The table lists the outward shift of the neighbours, defect formation energy and maximum shift of a host atom of 14 sulfur vacancies. We calculate all values with PBE+D3(BJ) in the unnamed code.

| crystal | crystal structure | defect | mean outward shift of neighbours (Å) | defect formation energy (eV) | max. shift of a host atom (Å) |
|---|---|---|---|---|---|
| Hf2TeSe2S | P3m1 | S vacancy, cell of 23 atoms | 0.03 | 4.6 | 0.035 |
| WMo3Se3S5 | Cm | S vacancy (site 2 of 5), cell of 23 atoms | -0.03 | 3.5 | 0.048 |
| NbMoSe2S2 | P3m1 | S vacancy (next to 3 Mo), cell of 23 atoms | -0.01 | 3.6 | 0.060 |
| FeS | P4/nmm | S vacancy, cell of 31 atoms | -0.05 | 3.0 | 0.070 |
| ZrSeS | P3m1 | S vacancy (site 1 of 3), cell of 35 atoms | 0.07 | 3.9 | 0.071 |
| Hf2Te2SeS | Cm | S vacancy (site 1 of 2), cell of 23 atoms | 0.05 | 4.6 | 0.082 |
| Mo4TeSe4S3 | Pm | S vacancy (site 3 of 3), cell of 23 atoms | -0.03 | 3.6 | 0.087 |
| Ti2SeS3 | P3m1 | S vacancy (site 1 of 3), cell of 23 atoms | 0.16 | 3.1 | 0.164 |
| Pt3Se4S2 | P3m1 | S vacancy (site 1 of 2), cell of 35 atoms | 0.04 | 2.0 | 0.181 |
| TiSnSeS3 | P3m1 | S vacancy (site 2 of 3), +1.6% biaxial strain in the (0001) plane, cell of 23 atoms | 0.30 | 2.8 | 0.306 |
| HfS2 | CdI2 type | S vacancy, cell of 26 atoms | 0.31 | 1.4 | 0.312 |
| NbMoS4 | P-6m2 | S vacancy (next to 3 Nb), +3% biaxial strain in the (0001) plane, cell of 23 atoms | 0.15 | 2.8 | 0.399 |
| Sn2SeS3 | Cm | S vacancy (site 2 of 3), +0.75% biaxial strain in the (100) plane, cell of 35 atoms | 0.05 | 2.1 | 0.585 |
| SiGe2SnSe4S4 | Pm | S vacancy (next to 2 Ge and 1 Sn), cell of 23 atoms | 0.13 | 1.2 | 0.810 |

We split the table into the 3 crystals that contain tellurium and the others. Their mean defect formation energy is 4.3 eV and 2.7 eV, respectively. A higher defect formation energy mostly goes with a smaller maximum shift of a host atom in this set.

Compared with the S vacancy in WMo3Se3S5, the S vacancy in Hf2Te2SeS has a higher defect formation energy (4.6 eV against 3.5 eV), yet a larger maximum shift of a host atom (0.082 Å against 0.048 Å), contrary to the trend. We find a further counterexample in the S vacancy in Mo4TeSe4S3 and the S vacancy in FeS. With 3.6 eV, the S vacancy in Mo4TeSe4S3 has the higher defect formation energy, while the S vacancy in FeS reaches 3.0 eV. The maximum shift of a host atom of the S vacancy in Mo4TeSe4S3, however, is larger, at 0.087 Å compared with 0.070 Å for the S vacancy in FeS.